# Computed band gaps for crystals of three elements

For this table we took 10 crystals of three elements and ran RPBE calculations in GPAW to get their band gaps. All the crystal structures had been relaxed beforehand with PBE, and those were the structures the calculations used. The mean atomic mass in the table was not a calculated result. It followed directly from the formula.

```
crystal            mean atomic mass (u)  band gap (eV)
GaInSb2 (P-4m2)                     107            0.0
NiPtSi2 (Pmc2_1)                     77            0.0
Li6NCl3 (I4/m)                       16            2.6
TiMnCo2 (Heusler)                    55            0.0
CaSO3 (Pnma)                         24            4.5
Fe4Co3Ni (P4/mmm)                    57            0.0
MgZnTe2 (R3m)                        86            1.4
Mg3CdS4 (Pm-3m)                      39            0.6
ZnSiN2 (Pna2_1)                      30            3.2
LiPd2Sn (Heusler)                    85            0.0
```

Crystals whose mean atomic mass was higher usually had a band gap that was smaller, with some exceptions. MgZnTe2 and TiMnCo2 were among the cases that broke the trend. With 86 u, MgZnTe2 had a mean atomic mass that was higher than the 55 u of TiMnCo2, and still its band gap of 1.4 eV was larger than the 0.0 eV of TiMnCo2.